The following table gives the calculated layer spacing and band gap of 13 sheets that contain indium. The calculations were carried out with PBE+D3(BJ) in GPAW.

| crystal | form | layer spacing (Å) | band gap (eV) |
|---|---|---|---|
| AlInCdS4 | parallel, S over a deeper S | 12.4948 | 0.86 |
| ScInTe2S | parallel, S over Te | 10.1988 | 0.00 |
| InSb3Te6 | 2 layers | 9.9501 | 0.19 |
| In2Te3 | parallel, Te over In | 9.7322 | 0.00 |
| ScInSe3 | 2 layers | 9.6763 | 0.00 |
| InTe | parallel, Te over Te | 9.6371 | 1.27 |
| GaInTe2 | parallel, Te over Te | 9.3932 | 1.12 |
| InSbSe3 | 2 layers | 9.2770 | 0.45 |
| GaInTeSe | turned 180°, Te over Se | 9.0979 | 1.19 |
| GaIn5Se5S | 2 layers | 8.2676 | 1.17 |
| AlInO3 | parallel, O over O | 7.9386 | 0.00 |
| InPN2 | 3 layers | 7.2339 | 0.00 |
| In2BiSb | 4 layers | 4.9137 | 0.00 |

Although ScInSe3 and InTe hardly differ in the layer spacing, at 9.6763 Å and 9.6371 Å, a clear difference is seen in the band gap, at 0.00 eV and 1.27 eV. For these crystals, knowledge of the layer spacing gives no clear indication of the band gap. A mean band gap of 1.16 eV is obtained for the 3 crystals that contain gallium, as compared with 0.28 eV for the others.